## How crystals that contain silicon compare in minimum optical phonon frequency, longitudinal speed of sound and Poisson's ratio

Using SevenNet-0 as implemented in SevenNet, we computed the minimum optical phonon frequency, longitudinal speed of sound and Poisson's ratio of 14 crystals that contain silicon, and the table shows them side by side.

| crystal | structure | min. optical phonon at Γ (cm⁻¹) | longitudinal speed of sound (km/s) | Poisson's ratio |
|---|---|---|---|---|
| Si3Ge3N8 | R3 | 164 | 8.97 | 0.2790 |
| TiMoSi | P-62m | 100 | 6.07 | 0.3705 |
| Sc2SiGeO7 | Cm | 91 | 7.69 | 0.3229 |
| WMo2Si6 | C222 | 83 | 5.82 | 0.4085 |
| Zr3PtSi4 | Pm | 80 | 4.96 | 0.3656 |
| Si2GePbO8 | C2/m | 78 | 7.47 | 0.3101 |
| Si2GeSnO8 | Pmmm | 76 | 8.64 | 0.2746 |
| Ta2WSi6 | C222 | 72 | 5.52 | 0.3505 |
| Y2Si2O7 | Fd-3m | 67 | 8.34 | 0.2846 |
| W2Si3Ge | Amm2 | 67 | 5.11 | 0.3642 |
| MgCu2SiSe2S2 | Fmm2 | 65 | 4.76 | 0.3590 |
| Si5Ge3SnC3 | Cm | 57 | 5.72 | 0.3357 |
| CuAgSi4As6 | Cm | 47 | 4.19 | 0.3891 |
| Co3W3Si2Ge | P-62m | 47 | 4.95 | 0.4059 |

In most rows, minimum optical phonon frequency and longitudinal speed of sound move together: a higher minimum optical phonon frequency usually comes with a higher longitudinal speed of sound. Zr3PtSi4 and Y2Si2O7 do not fit the pattern. The minimum optical phonon frequency of Zr3PtSi4, 80 cm⁻¹, is higher than that of Y2Si2O7, 67 cm⁻¹, but its longitudinal speed of sound is lower: 4.96 km/s versus 8.34 km/s.